Calculated band gaps of crystals that contain titanium

The table lists the band gaps of 10 crystals that contain titanium, as calculated with HSE03 in VASP 6.6.1. The crystal structures had been relaxed with PBE+D3(BJ) before these calculations. The mean atomic mass column is obtained from the formula alone, not from the calculations. It should be kept in mind that some of these crystals exist only on paper. Calculations of this kind do not establish whether they can be made.

```
crystal            band gap (eV)  mean atomic mass (u)
Hf2TiS6 (C2/m)               0.9                 66.36
HfTiS4 (P-3m1)               0.7                 59.10
TiMoS4 (Pm)                  0.0                 45.34
HfTi3N4Cl4 (Cmm2)            1.6                 43.33
TiSe2 (CdI2 type)            0.0                 68.60
TiCl4 (P2/c)                 3.4                 37.93
ZrTi3N4Cl4 (Cmm2)            1.6                 36.05
Ti3SnN4Cl4 (Cmm2)            2.1                 38.34
TiSeS (P3m1)                 0.0                 52.97
Hf2TiSnS8 (Pm)               0.8                 65.00
```

The 4 crystals that contain chlorine have a mean band gap of 2.2 eV, the others one of 0.4 eV. Band gap and mean atomic mass tend to run in opposite directions: where the band gap is larger, the mean atomic mass is mostly lower. This does not hold for every pair. Hf2TiS6 has a larger band gap than TiMoS4 (0.9 eV against 0.0 eV), but a higher mean atomic mass (66.36 u against 45.34 u). Another exception is given by Hf2TiSnS8 and TiSeS. The larger band gap is found for Hf2TiSnS8 (0.8 eV against 0.0 eV), but its mean atomic mass of 65.00 u is higher than the 52.97 u of TiSeS.